**Crystals of three elements: computed minimum direct gaps**

The table lists minimum direct gaps for 10 crystals of three elements, calculated at the revPBE level with ABINIT 10.8.3. All crystal structures are those relaxed with PBEsol before the present runs. The mean atomic mass is not a calculated result but follows from the formula.

```
crystal          structure  mean atomic mass (u)  minimum direct gap (eV)
MgHg4S5              I-4m2                    99                    0.214
K2PdC2               P-3m1                    42                    1.463
Cs2PdC2              P-3m1                    79                    1.767
PbTiO3                P4mm                    61                    2.289
SrTiO3    cubic perovskite                    37                    2.298
Mg4Te3Se             P-4m2                    70                    2.364
HfTi3O8               C222                    38                    2.384
Mg4CdS5              I-4m2                    37                    2.882
NaIO3                P2_13                    40                    3.836
Na2SiO3             Cmc2_1                    20                    4.545
```

Where the minimum direct gap is larger, the mean atomic mass is mostly lower. NaIO3 and SrTiO3 go against this tendency: NaIO3 has the larger minimum direct gap (3.836 eV against 2.298 eV), yet its mean atomic mass is higher (40 u against 37 u). The mean minimum direct gap is 3.070 eV for the 5 crystals that contain oxygen and 1.738 eV for all others. The minimum direct gap ranges from 0.214 eV for MgHg4S5 to 4.545 eV for Na2SiO3.